### Computed longitudinal speed of sound, lattice parameter c and volume per atom of crystals of space group I-4 that contain selenium

The following table presents the longitudinal speed of sound, lattice parameter c and volume per atom of 9 crystals of space group I-4 that contain selenium, as calculated with PBE using the unnamed code.

```json
[
  {"crystal": "In2CuAgSe4", "longitudinal speed of sound (km/s)": 3.628, "c (Å)": 12.0296, "volume per atom (Å³)": 27.12},
  {"crystal": "ZnIn2Se4", "longitudinal speed of sound (km/s)": 3.169, "c (Å)": 11.7701, "volume per atom (Å³)": 28.37},
  {"crystal": "ZnAlInSe4", "longitudinal speed of sound (km/s)": 3.581, "c (Å)": 11.6350, "volume per atom (Å³)": 26.45},
  {"crystal": "GaInCdSe4", "longitudinal speed of sound (km/s)": 3.126, "c (Å)": 11.5720, "volume per atom (Å³)": 28.37},
  {"crystal": "AlInCu2Se4", "longitudinal speed of sound (km/s)": 4.222, "c (Å)": 11.4900, "volume per atom (Å³)": 23.78},
  {"crystal": "KIn2AgSe4", "longitudinal speed of sound (km/s)": 2.835, "c (Å)": 11.0922, "volume per atom (Å³)": 32.17},
  {"crystal": "ZnAlGaSe4", "longitudinal speed of sound (km/s)": 3.898, "c (Å)": 11.0626, "volume per atom (Å³)": 24.96},
  {"crystal": "Ga2HgSe4", "longitudinal speed of sound (km/s)": 3.114, "c (Å)": 11.0079, "volume per atom (Å³)": 27.12},
  {"crystal": "ZnAl2Se4", "longitudinal speed of sound (km/s)": 4.116, "c (Å)": 10.9829, "volume per atom (Å³)": 24.84}
]
```

As a rule, though with some deviations, the crystals whose volume per atom is larger are those whose longitudinal speed of sound is lower. A counterexample is provided by ZnIn2Se4 and Ga2HgSe4. With a volume per atom of 28.37 Å³, ZnIn2Se4 exceeds the 27.12 Å³ of Ga2HgSe4 in this respect, yet its longitudinal speed of sound is higher: 3.169 km/s, as opposed to 3.114 km/s for Ga2HgSe4.

The values of the volume per atom span the interval between 23.78 Å³, found for AlInCu2Se4, and 32.17 Å³, found for KIn2AgSe4. A comparison of averages gives a mean volume per atom of 25.01 Å³ for the 4 crystals that contain aluminium, against 28.63 Å³ for all other entries.